## Computed band gap and electron affinity across sheets that contain tellurium

For 8 sheets that contain tellurium, we calculated the band gap and electron affinity with LDA as implemented in Quantum ESPRESSO 7.5. All structures were first relaxed with PBE+D3(BJ), a method other than the one used here.

```
crystal	form	band gap (eV)	electron affinity (eV)
Sc2Te3	3 layers	0.17	5.16
In4Te2SeS	2 layers	0.78	4.77
Sb2Te2Se	3 layers	0.23	4.72
Sb2Te3	3 layers	0.24	4.61
GaGeTe	2 layers	0.39	4.51
PtTe2	single layer	0.61	4.33
GaTe	parallel, Te over Te	0.96	4.30
InTe	single layer	1.44	4.25
```

- InTe shows the largest band gap, 1.44 eV. At the other end, Sc2Te3 has the smallest band gap, 0.17 eV.
- There is a tendency for the electron affinity to be smaller where the band gap is larger.
- A departure from this pattern appears for In4Te2SeS and Sb2Te3. The band gap is larger for In4Te2SeS (0.78 eV) than for Sb2Te3 (0.24 eV), yet the electron affinity is larger for In4Te2SeS (4.77 eV) than for Sb2Te3 (4.61 eV).